## Calculated lattice parameter a and formation energy for crystals of space group Pmm2 that contain arsenic

This entry gives lattice parameter a and formation energy for 7 crystals of space group Pmm2 that contain arsenic. The values come from PBE+D3(BJ) calculations in CP2K. The column for mean atomic mass is not computed. It is taken from the chemical formula.

```
crystal,a (Å),mean atomic mass (u),formation energy (eV/atom)
SrZnAsI,4.36,88.71,-0.7277
AlInBiAs,4.35,106.43,-0.0461
GaInAsN,3.57,68.37,-0.0081
GaBSbAs,3.81,69.30,0.1996
CaZnAsI,4.31,76.82,-0.7325
BaZnAsI,4.40,101.13,-0.8050
GaInSbAs,4.31,95.31,-0.1281
```

The lattice parameter a of BaZnAsI is 4.40 Å, the largest here. The lattice parameter a of GaInAsN is 3.57 Å, the smallest here. A larger lattice parameter a mostly goes with a higher mean atomic mass in this table. An example that breaks the trend is SrZnAsI, whose lattice parameter a of 4.36 Å is larger than the 4.35 Å of AlInBiAs, but whose mean atomic mass of 88.71 u is lower than the 106.43 u of AlInBiAs. Split the table by whether the crystals contain gallium. The 3 that do have a mean lattice parameter a of 3.90 Å. The others average 4.36 Å.